**Crystals of space group P-62m, calculated densities of states near the Fermi level**

This table gives 7 crystals of space group P-62m with their densities of states near the Fermi level, calculated in VASP with PBEsol+SOC. All structures had been relaxed with PBEsol before these calculations. Mean atomic mass is not a calculated result. It follows from the formula.

```
crystal   mean atomic mass (u)  DOS within 0.2 eV of the Fermi level (states/eV per atom)
TiCoGe                   59.81                                                       0.82
Fe6Ge2B                  54.57                                                       0.55
Fe6Ge2C                  54.70                                                       0.79
GaFe6Ge2                 61.12                                                       0.90
FeNiSb                   78.77                                                       0.91
FeNiAs                   63.15                                                       0.80
AlFe6Ge2                 56.37                                                       0.88
```

On the whole, density of states near the Fermi level follows mean atomic mass: the higher the mean atomic mass, the higher the density of states near the Fermi level, with exceptions. One exception: the mean atomic mass of FeNiAs is higher than that of AlFe6Ge2, 63.15 u against 56.37 u, yet its density of states near the Fermi level, 0.80 states/eV per atom, is lower than 0.88 states/eV per atom. The density of states near the Fermi level of FeNiSb, 0.91 states/eV per atom, is the highest in the table. That of Fe6Ge2B, 0.55 states/eV per atom, is the lowest. Mean atomic mass is almost the same for Fe6Ge2B and Fe6Ge2C, 54.57 u and 54.70 u, while density of states near the Fermi level differs clearly: 0.55 states/eV per atom against 0.79 states/eV per atom.